For 10 crystals of three elements, the volume per atom and density were computed with r2SCAN, using the unnamed code. The results are given in the table. No calculation was needed for the mean atomic mass, since it follows from the formula.

| crystal | mean atomic mass (u) | volume per atom (Å³) | density (g/cm³) |
|---|---|---|---|
| LuAlO3 (R3c) | 50 | 10.005 | 8.3 |
| Hf3Ti4N7 (C2/m) | 59 | 10.497 | 9.3 |
| GeFe2O4 (spinel) | 35 | 10.521 | 5.6 |
| AlInO3 (Cm) | 38 | 11.101 | 5.7 |
| Hf3CN2 (Cmcm) | 96 | 11.892 | 13.4 |
| Ga3PN2 (P-1) | 45 | 14.322 | 5.2 |
| ZrTiAg (P4/nmm) | 82 | 19.112 | 7.2 |
| TaNbS5 (P1) | 62 | 23.168 | 4.4 |
| Mg2Cd3Se5 (I-4m2) | 78 | 27.785 | 4.7 |
| In2SbP (P3m1) | 96 | 30.312 | 5.2 |

The volume per atom is largest for In2SbP (30.312 Å³) and smallest for LuAlO3 (10.005 Å³). The volume per atom and the density tend to move in opposite directions here: a larger volume per atom usually comes with a lower density. Hf3CN2 and LuAlO3 go against this trend. Hf3CN2 has the larger volume per atom of the two (11.892 Å³ against 10.005 Å³), yet its density (13.4 g/cm³) is higher than that of LuAlO3 (8.3 g/cm³). At first sight it may seem odd that Hf3CN2 is denser than LuAlO3 although it has the larger volume per atom. The explanation is that its atoms are heavier on average, 96 u against 50 u, and density is the mean atomic mass divided by the volume per atom.